The table lists the minimum direct gaps of 8 crystals that contain caesium, calculated with HSE06 in the unnamed code. The structures had been relaxed beforehand with a different method, PBE. Only the mean atomic mass is taken from the formula. The calculations do not supply it.

```
crystal       structure  mean atomic mass (u)  minimum direct gap (eV)
Cs3AlF6           Fm-3m                    54                      8.3
Cs3RbPt2Cl12      P-4m2                    72                      3.4
CsAgO            I4/mmm                    86                      2.7
CsCuAuCl3          Ama2                    83                      2.4
CsAu          CsCl type                   165                      2.0
Cs2LiPb3I9        P-3m1                   136                      2.0
Cs2TlPb3I9        P-3m1                   149                      2.0
Cs2Cd2I3Cl3       P-4m2                    98                      1.8
```

As a tendency, the minimum direct gap is smaller where the mean atomic mass is higher. CsAu and Cs2Cd2I3Cl3 go against it. Although the mean atomic mass of CsAu (165 u) is higher than that of Cs2Cd2I3Cl3 (98 u), its minimum direct gap (2.0 eV) is larger than the 1.8 eV of Cs2Cd2I3Cl3.